## Calculated mean nearest-neighbour distance, electron affinity and minimum direct gap for films with (100) faces

Entries: 13 films with (100) faces. Columns: mean nearest-neighbour distance, electron affinity and minimum direct gap, as calculated with PBE in Quantum ESPRESSO.

```
crystal       crystal structure    film  mean nearest-neighbour distance (Å)  electron affinity (eV)  minimum direct gap (eV)
BaBrCl(100)              P4/nmm   9.9 Å                                3.146                   2.037                      4.8
SiO2(100)              P4_12_12   7.6 Å                                1.628                   2.370                      5.6
SrTiO3(100)              I4/mcm   8.3 Å                                2.011                   3.670                      2.4
Cd3Se2S(100)               Imm2   4.3 Å                                2.531                   3.897                      1.9
Zn2CdS3(100)              I-4m2   7.9 Å                                2.345                   4.001                      2.0
LuYV2O8(100)              I-4m2   7.1 Å                                1.794                   4.301                      3.2
NbAlO4(100)                C2/m  11.7 Å                                1.873                   4.321                      3.4
HfTiO4(100)             P-42_1m   9.5 Å                                1.899                   4.530                      3.0
Ga5AsP4(100)               Imm2   5.9 Å                                2.374                   4.847                      0.7
SnSiO4(100)             P-42_1m   9.1 Å                                1.766                   5.540                      1.8
TiO2(100)              P4_2/mnm   7.0 Å                                1.881                   5.680                      2.1
TiSiO4(100)              Pmn2_1   4.2 Å                                1.715                   6.088                      0.6
TiSnO4(100)                Cmmm  10.0 Å                                1.954                   6.457                      1.0
```

Of all entries, SiO2(100) has the largest minimum direct gap at 5.6 eV, while TiSiO4(100) has the smallest at 0.6 eV. In most cases a larger minimum direct gap comes with a smaller electron affinity. Not every pair follows this. For HfTiO4(100) the minimum direct gap is 3.0 eV, for Cd3Se2S(100) it is 1.9 eV, yet the electron affinity of HfTiO4(100), at 4.530 eV, is larger than the 3.897 eV of Cd3Se2S(100). Likewise, NbAlO4(100) has a larger minimum direct gap than SrTiO3(100) (3.4 eV against 2.4 eV) while its electron affinity (4.321 eV) is larger than that of SrTiO3(100) (3.670 eV).